## Maximum atomic spin moment and gap between filled and empty levels of point defects in crystals that contain oxygen

The table below lists the maximum atomic spin moment and gap between filled and empty levels of 10 point defects in crystals that contain oxygen, all calculated with r2SCAN0 in VASP 6.6.1. Before these calculations, the crystal structures were relaxed with a different method, PBEsol.

| crystal | crystal structure | defect | max. spin moment of an atom (μB) | gap between filled and empty levels (eV) |
|---|---|---|---|---|
| WO3 | Cmmm | Cu interstitial, +0.75% biaxial strain in the (110) plane, cell of 33 atoms | 0.19 | 0.00 |
| La2O3 | P-3m1 | Cu interstitial, cell of 31 atoms | 0.24 | 1.79 |
| Li2NbBiO6 | R-3 | Hf-doped, cell of 40 atoms | 0.08 | 0.00 |
| MgO | rock salt | N-doped, cell of 32 atoms | 0.54 | 0.00 |
| LiAlO2 | P3m1 | Pb-doped, cell of 36 atoms | 0.22 | 0.00 |
| ZrHfSi2O8 | I-4m2 | In-doped, cell of 36 atoms | 0.22 | 0.00 |
| KAlGeO4 | P31c | 25% Si | 0.27 | 2.36 |
| ScNbPb2O6 | Amm2 | 8.33% N | 0.54 | 2.01 |
| MgZnO2 | R-3m | Ag-doped, cell of 28 atoms | 0.46 | 1.80 |
| FeSbO4 | Cmmm | O vacancy (next to 2 Fe and 1 Sb), cell of 23 atoms | 4.33 | 3.82 |

The maximum atomic spin moment and the gap between filled and empty levels tend to rise together in this table, although not without exception. Not every pair follows this. The gap between filled and empty levels of N-doped MgO (0.00 eV) is smaller than that of the Cu interstitial in La2O3 (1.79 eV), even though N-doped MgO has a larger maximum atomic spin moment, 0.54 μB against 0.24 μB.